## Calculated mean nearest-neighbour distance, elastic constant C33 and elastic constant C44 of crystals of three elements

For 11 crystals of three elements, I calculated the mean nearest-neighbour distance, elastic constant C33 and elastic constant C44 with PBEsol as implemented in the unnamed plane-wave code. The results are collected in the following table.

| crystal | mean nearest-neighbour distance (Å) | C33 (GPa) | C44 (GPa) |
|---|---|---|---|
| HgCdTe2 (R3m) | 2.8130 | 67.9 | 12 |
| Mg6Se5S (P3m1) | 2.5347 | 69.4 | 14 |
| InAlSb2 (I-42d) | 2.7054 | 70.9 | 32 |
| Zn5Te4Se (R3m) | 2.5678 | 97.1 | 22 |
| Al2SbP (P3m1) | 2.4500 | 137.0 | 27 |
| Ti3NbCu2 (P4/mmm) | 2.6728 | 146.1 | 61 |
| Ag4TeSe5 (I4/m) | 2.7140 | 157.2 | 15 |
| GaInO3 (R3) | 2.0024 | 208.2 | 50 |
| Ti2IrSi2 (P4/mbm) | 2.4517 | 272.2 | 127 |
| MoGeO2 (R-3m) | 2.1016 | 408.9 | 48 |
| SnSiO4 (P-42_1m) | 1.8330 | 550.9 | 125 |

The elastic constant C33 and the elastic constant C44 mostly rise together in this table: a higher elastic constant C33 usually goes with a higher elastic constant C44. The tendency does not hold for Ag4TeSe5 and InAlSb2. The elastic constant C33 of Ag4TeSe5 is higher (157.2 GPa, against 70.9 GPa for InAlSb2). Its elastic constant C44 is lower (15 GPa, against 32 GPa).